For 16 crystals that contain mercury, we calculated the transverse speed of sound, longitudinal speed of sound and elastic constant C44 with PBEsol, running the unnamed code. Here is what came out.

| crystal | structure | transverse speed of sound (km/s) | longitudinal speed of sound (km/s) | C44 (GPa) |
|---|---|---|---|---|
| Hg6SeS5 | P3m1 | 1.409 | 3.19 | 13 |
| Cu2HgSiSe4 | I-42m | 1.991 | 4.03 | 34 |
| Na4HgAs2 | R-3m | 1.686 | 3.10 | 5 |
| ZnHgS2 | P3m1 | 1.901 | 3.95 | 20 |
| Y4InAgHg2 | R-3m | 1.810 | 3.60 | 25 |
| Zn2Hg2TeSe2S | P3m1 | 1.630 | 3.39 | 16 |
| Zn3HgTe2Se2 | P3m1 | 1.786 | 3.52 | 17 |
| MgCd2HgS4 | I-42m | 1.864 | 4.09 | 26 |
| Tl2HgSiTe4 | I-42m | 1.199 | 2.31 | 11 |
| Hg5TeSeS3 | R3m | 1.342 | 3.03 | 12 |
| Hg5Se4S | R3m | 1.343 | 3.01 | 12 |
| Zn5HgTe5S | P3m1 | 1.854 | 3.59 | 18 |
| Cd4Hg2SeS5 | P3m1 | 1.676 | 3.71 | 14 |
| HgZnTe2 | P6_3mc | 1.581 | 3.12 | 16 |
| Cd3Hg2SeS4 | I-4m2 | 1.628 | 3.63 | 24 |
| Hg5Te2Se2S | R3m | 1.308 | 2.87 | 12 |

Where the elastic constant C44 is higher, the longitudinal speed of sound is usually higher too. Compare Zn3HgTe2Se2 with Cd4Hg2SeS5. The elastic constant C44 is higher for Zn3HgTe2Se2 (17 GPa against 14 GPa), but the longitudinal speed of sound of Zn3HgTe2Se2 is lower (3.52 km/s against 3.71 km/s). A further exception is Hg5Te2Se2S compared with Na4HgAs2. Although the elastic constant C44 of Hg5Te2Se2S is higher (12 GPa versus 5 GPa), its longitudinal speed of sound is lower (2.87 km/s versus 3.10 km/s).